This table contains the bulk modulus, shear modulus and formation energy of 15 crystals of four elements. All values were obtained from calculations with PET-OMAD-S+D3(BJ) in UPET.

```
crystal	bulk modulus (GPa)	shear modulus (GPa)	formation energy (eV/atom)
K4I2BrCl (P2_1/m)	17	7.87	-1.8908
YSc2AlN4 (Cm)	193	134.36	-1.8568
Mg2ZnCdS4 (P3m1)	65	18.20	-1.1172
TiSiGeN4 (Pm)	109	50.30	-0.9331
GaB2Sb2As (Imm2)	93	57.64	0.1739
GaInB2N4 (P-42m)	240	119.69	-0.4060
Sc2Ga3InN6 (P-3m1)	216	112.59	-0.8534
Zn2SiGeAs4 (I-4)	74	40.69	-0.0956
YScAl2N4 (R-3m)	217	141.95	-1.6520
Al3GaInAs5 (Pm)	69	32.92	-0.2828
AlB5P3N3 (Cm)	113	65.04	-0.3843
MgZnSi2S6 (P1)	37	17.33	-0.8855
GaInAsN (P3m1)	92	30.08	-0.0420
BiSb3Te2Se4 (R3m)	48	20.89	-0.2495
Y2Al3In3N8 (R-3m)	199	108.58	-0.8841
```

The formation energy ranges from -1.8908 eV/atom for K4I2BrCl to 0.1739 eV/atom for GaB2Sb2As. There is no evident relation in this table between the shear modulus of a crystal and its formation energy. The mean formation energy is -0.0616 eV/atom for the 4 crystals that contain arsenic and -1.0102 eV/atom for those that do not.